Crystals of space group C2/m: calculated mean nearest-neighbour distance and density

We report the mean nearest-neighbour distance and density of 12 crystals of space group C2/m, calculated at the SevenNet-l3i5+D3(BJ) level with SevenNet. The mean atomic mass listed in the table is obtained from the composition alone and not from the calculations.

```
crystal,mean nearest-neighbour distance (Å),mean atomic mass (u),density (g/cm³)
Mg4ZnO5,2.1042,24,4.3
AlGaO3,1.8115,29,4.7
Ga4GeO8,1.8654,37,5.5
HfTi3O8,1.9710,38,5.7
Ge3SnO8,1.9173,39,6.3
Zr3HfO8,2.1004,48,6.2
GeP,2.3541,52,4.5
Hf2In2O7,1.9970,64,6.9
ZrHf3S8,2.5389,74,5.6
SbSeS,2.4682,78,5.3
NbSe2Br2,2.5477,82,5.3
Bi3Se4Br,2.8374,128,7.5
```

- Across the table, the mean nearest-neighbour distance spans from 1.8115 Å in AlGaO3 up to 2.8374 Å in Bi3Se4Br.
- On the whole, the data show a positive tendency, with a larger mean nearest-neighbour distance mostly found alongside a higher mean atomic mass.
- Ge3SnO8 and Mg4ZnO5 run counter to this tendency. The mean atomic mass of Ge3SnO8 (39 u) exceeds that of Mg4ZnO5 (24 u), whereas the mean nearest-neighbour distance of Ge3SnO8 (1.9173 Å) is smaller than that of Mg4ZnO5 (2.1042 Å).